Below are change in volume per atom and distance to the site's neighbours of 12 point defects in crystals that contain tin. All values were calculated with PBEsol using VASP.

```
crystal    crystal structure                                          defect  change in volume (%)  mean distance to neighbours (Å)
Si5SnN8                   Pm                      In-doped, cell of 28 atoms                   5.0                            2.060
Nb3Sn                  Pm-3n                                        16.7% Zr                   2.8                            3.098
CuAg2Sn                   Pm                                          25% Au                   2.3                            2.901
Si4Ge5Sn               I-4m2                                          25% Al                   2.1                            2.495
Si4SnC5                  R3m                      Ga-doped, cell of 40 atoms                   0.8                            1.999
Si6GeSn                P-42m                      Bi-doped, cell of 32 atoms                   0.3                            2.642
Si3Sn                   P3m1                      Sb-doped, cell of 36 atoms                   0.2                            2.575
K2Sn2O3                I2_13                      In-doped, cell of 28 atoms                  -0.3                            2.131
Au5Sn                    R32                      As-doped, cell of 24 atoms                  -1.0                            2.903
WSn3O8                  Pmmm                                        16.7% Ga                  -3.7                            2.015
Si2GeSn                 Pmm2  25% B, +1.5% biaxial strain in the (001) plane                  -5.6                            2.142
Si3Ge5Sn2                 C2                                           20% C                 -12.1                            2.074
```

- Of all entries, In-doped Si5SnN8 reaches the largest change in volume per atom (5.0 %), while Si3Ge5Sn2 with 20% C has the smallest (-12.1 %).
- The distance to the site's neighbours and the change in volume per atom do not follow each other in any clear way here.
- The distance to the site's neighbours barely differs between In-doped Si5SnN8 (2.060 Å) and Si3Ge5Sn2 with 20% C (2.074 Å). The change in volume per atom does: 5.0 % against -12.1 %.